The c-axis Drude plasma energy and Fermi velocity of 10 crystals of space group I4/mmm are listed below. They were computed with the unnamed code, using PBEsol. The mean atomic mass in the table was not calculated. It is taken from the formula.

| crystal | c-axis Drude plasma energy (eV) | mean atomic mass (u) | mean Fermi velocity (×10⁵ m/s) |
|---|---|---|---|
| Si3Sn | 12.86 | 50.7 | 13.439 |
| AgAu3 | 8.43 | 174.7 | 12.222 |
| Cu2AgPt | 7.10 | 107.5 | 8.681 |
| AgW2 | 4.92 | 158.5 | 5.803 |
| TiGa3 | 4.33 | 64.3 | 5.557 |
| YB2 | 6.87 | 36.8 | 5.379 |
| ScCu2 | 4.15 | 57.3 | 5.037 |
| TaPd2 | 4.15 | 131.3 | 4.081 |
| Ta2V | 6.24 | 137.6 | 4.047 |
| Ta2Ru | 4.92 | 154.3 | 3.912 |

Crystals with a higher c-axis Drude plasma energy mostly have a higher Fermi velocity as well. There are exceptions. Ta2V does not fit the pattern when set beside TiGa3. Its c-axis Drude plasma energy is higher (6.24 eV against 4.33 eV). Its Fermi velocity is lower (4.047 ×10⁵ m/s against 5.557 ×10⁵ m/s). The tendency also fails for Ta2Ru and ScCu2. Of the two, Ta2Ru has the higher c-axis Drude plasma energy, 4.92 eV against 4.15 eV. Even so, its Fermi velocity of 3.912 ×10⁵ m/s is lower than the value of 5.037 ×10⁵ m/s for ScCu2.